This table lists the Fermi velocity and density of states near the Fermi level of 12 crystals of space group P4/mmm, which I calculated with r2SCAN in VASP. Before these calculations, the crystal structures were relaxed with PBEsol.

| crystal | mean Fermi velocity (×10⁵ m/s) | DOS within 0.2 eV of the Fermi level (states/eV per atom) |
|---|---|---|
| Fe2PdPt | 4.718 | 0.574 |
| CaCoO2 | 2.996 | 0.661 |
| MgPbBi2 | 9.572 | 0.470 |
| TiCdPd2 | 3.742 | 0.704 |
| Ag2RhRu | 2.759 | 1.509 |
| Nb2FeRu | 3.558 | 0.680 |
| NbSe2F | 5.698 | 0.373 |
| MgCoO2 | 3.928 | 0.368 |
| CoPd3 | 3.709 | 0.819 |
| In2SbAs | 7.759 | 0.562 |
| AlSb | 13.694 | 0.505 |
| CdCuO2 | 6.498 | 0.180 |

As a rule, the density of states near the Fermi level is lower where the Fermi velocity is higher, though not in every case. In2SbAs has a higher Fermi velocity than MgCoO2 (7.759 ×10⁵ m/s against 3.928 ×10⁵ m/s), yet its density of states near the Fermi level is higher (0.562 states/eV per atom against 0.368 states/eV per atom). AlSb and CdCuO2 also go against the tendency. AlSb has the higher Fermi velocity (13.694 ×10⁵ m/s against 6.498 ×10⁵ m/s), yet its density of states near the Fermi level of 0.505 states/eV per atom is higher than that of CdCuO2, which is 0.180 states/eV per atom. For the 3 crystals that contain oxygen, the density of states near the Fermi level averages 0.403 states/eV per atom, against 0.688 states/eV per atom for the remaining ones. In this table Ag2RhRu reaches the highest density of states near the Fermi level, 1.509 states/eV per atom, while CdCuO2 has the lowest density of states near the Fermi level, 0.180 states/eV per atom.